**Crystals of two elements, Fermi velocity and density of states near the Fermi level from calculation**

We report calculated Fermi velocity and density of states near the Fermi level for 6 crystals of two elements. Calculations used vdW-DF-cx in SIESTA. Structural relaxation was performed with PBE+D3(BJ) before the property calculations. Mean atomic masses are derived from the formulae and do not result from the calculations.

```
crystal  structure  mean Fermi velocity (×10⁵ m/s)  mean atomic mass (u)  DOS within 0.2 eV of the Fermi level (states/eV per atom)
NbS2           R3m                             2.5                 52.34                                                      0.874
NbTe2          R3m                             2.6                116.04                                                      0.896
VTe2     CdI2 type                             3.1                102.05                                                      0.679
GaN        WC type                             4.9                 41.87                                                      0.286
CuTe          Pmmn                             6.8                 95.57                                                      0.364
PdBi2       I4/mmm                             9.5                174.79                                                      0.388
```

The density of states near the Fermi level ranges from 0.286 states/eV per atom for GaN to 0.896 states/eV per atom for NbTe2. Crystals with a higher Fermi velocity tend to have a lower density of states near the Fermi level. For PdBi2 and GaN the trend does not hold: PdBi2 has the higher Fermi velocity (9.5 ×10⁵ m/s, 4.9 ×10⁵ m/s for GaN), and its density of states near the Fermi level of 0.388 states/eV per atom is higher than the 0.286 states/eV per atom of GaN.